Below are band gaps for 7 crystals of space group R-3m. The values were computed with HSE06@PBE, using GPAW 26.7.0. Geometry relaxation was done separately, with PBEsol. Unlike the other values, the mean atomic mass is not computed. It is derived from the formula.

<table>
<tr><th>crystal</th><th>mean atomic mass (u)</th><th>band gap (eV)</th></tr>
<tr><td>RbBiS2</td><td>89.64</td><td>2.039</td></tr>
<tr><td>Cs4HfPbCl12</td><td>74.60</td><td>2.869</td></tr>
<tr><td>K4TeSe</td><td>60.49</td><td>2.804</td></tr>
<tr><td>GaInN2</td><td>53.14</td><td>1.540</td></tr>
<tr><td>Hf2SiGe3N8</td><td>51.07</td><td>3.159</td></tr>
<tr><td>CdCN2</td><td>38.11</td><td>3.544</td></tr>
<tr><td>B6P</td><td>13.69</td><td>3.249</td></tr>
</table>

Band gap ranges from 1.540 eV for GaInN2 to 3.544 eV for CdCN2. As a tendency, mean atomic mass is lower in crystals whose band gap is larger. One exception: Cs4HfPbCl12, with band gap 2.869 eV, has a mean atomic mass of 74.60 u, while GaInN2, with band gap 1.540 eV, has 53.14 u. So Cs4HfPbCl12 has the larger band gap but its mean atomic mass is higher.